The table below gives the ionisation energy, electron affinity and minimum direct gap for 15 films that contain silicon. All numbers come from HSE06 calculations run in VASP. The atomic positions and cells were relaxed with PBE beforehand.

| crystal | crystal structure | film | ionisation energy (eV) | electron affinity (eV) | minimum direct gap (eV) |
|---|---|---|---|---|---|
| Mg6SiGeSn(100) | Imm2 | 4.6 Å | 4.0 | 3.05 | 0.9 |
| SiGe3(11-20) | P3m1 | 12.0 Å, H-capped | 4.8 | 3.31 | 1.7 |
| SiGe2C3(010) | Cm | 9.6 Å | 4.9 | 4.45 | 0.7 |
| SiPbC2(11-20) | P3m1 | 5.1 Å | 5.0 | 4.17 | 0.9 |
| Si5Ge(010) | Imm2 | 11.7 Å, H-capped | 5.0 | 3.36 | 1.6 |
| Si4GeSn(010) | Imm2 | 6.1 Å, H-capped | 5.0 | 3.21 | 1.8 |
| SiSnC2(11-20) | P6_3mc | 8.4 Å | 5.2 | 4.06 | 1.1 |
| HfSiTe4(110) | Cmc2_1 | 3.8 Å | 5.6 | 3.44 | 2.2 |
| Si3Ge(010) | P2_1/m | 3.9 Å, H-capped | 6.1 | 2.42 | 4.0 |
| ZnSiN2(100) | Pna2_1 | 7.9 Å | 6.4 | 3.11 | 3.3 |
| MgSiN2(010) | Pna2_1 | 16.2 Å | 6.4 | 2.11 | 4.5 |
| ZrSiN2O(010) | Cc | 8.6 Å | 6.7 | 3.08 | 3.7 |
| Si7S12O2(110) | – | 14 Å, O at the surface | 8.4 | 4.05 | 4.3 |
| ZrSiO4(001) | I4_1/a | 13.3 Å | 8.6 | 2.85 | 5.8 |
| SiGeO4(010) | P2_12_12 | 9.4 Å | 8.7 | 3.82 | 4.9 |

Of all crystals in the table, ZrSiO4(001) has the largest minimum direct gap, at 5.8 eV. SiGe2C3(010) has the smallest minimum direct gap, at 0.7 eV. When the minimum direct gap is larger, the ionisation energy is usually higher too. Comparing SiGe3(11-20) and SiPbC2(11-20) shows an exception. The minimum direct gap is larger for SiGe3(11-20) (1.7 eV) than for SiPbC2(11-20) (0.9 eV). The ionisation energy, however, is lower for SiGe3(11-20) (4.8 eV) than for SiPbC2(11-20) (5.0 eV). Si4GeSn(010) and SiSnC2(11-20) also do not follow the tendency. Of the two, Si4GeSn(010) has the larger minimum direct gap, 1.8 eV compared with 1.1 eV. Its ionisation energy, however, is lower. It is 5.0 eV for Si4GeSn(010) and 5.2 eV for SiSnC2(11-20).